### Volume per atom and density in crystals that contain lanthanum

Listed are 12 crystals that contain lanthanum with their volume per atom and density, as calculated with MACE-MPA-0 in MACE 0.3.16. Unlike the other quantities, the mean atomic mass is taken from the formula rather than calculated.

```
crystal,mean atomic mass (u),volume per atom (Å³),density (g/cm³)
LaSc4InN6 (C2/m),43.1,12.9,5.5
La2GaInO6 (R-3),55.8,13.2,7.0
KLaZrTiO6 (P2/m),41.3,13.3,5.2
SrLaZr2O6 (I-42m),50.5,14.3,5.9
CaLaScO4 (I4mm),41.1,14.3,4.8
La2TaAlO7 (Cmmm),54.3,14.5,6.2
LaZnNi4 (P-6m2),73.2,15.0,8.1
Li5LaSi4 (P4/m),28.6,17.1,2.8
LaIr2Si2 (I4/mmm),115.9,17.8,10.8
LaMnCo (Imma),84.3,17.8,7.9
La2CoCuSb4 (P-4m2),110.9,25.0,7.4
La6In8ICl (I4/m),119.6,29.4,6.8
```

Among these crystals the density is highest for LaIr2Si2 (10.8 g/cm³) and lowest for Li5LaSi4 (2.8 g/cm³). Density and mean atomic mass tend to rise together, a higher density mostly going with a higher mean atomic mass. The tendency does not hold for LaZnNi4 and La6In8ICl: the density of LaZnNi4 is higher (8.1 g/cm³ against 6.8 g/cm³), while its mean atomic mass is lower (73.2 u against 119.6 u). La6In8ICl is less dense than LaZnNi4 despite its heavier atoms, because they take up more room, with a volume per atom of 29.4 Å³ against 15.0 Å³.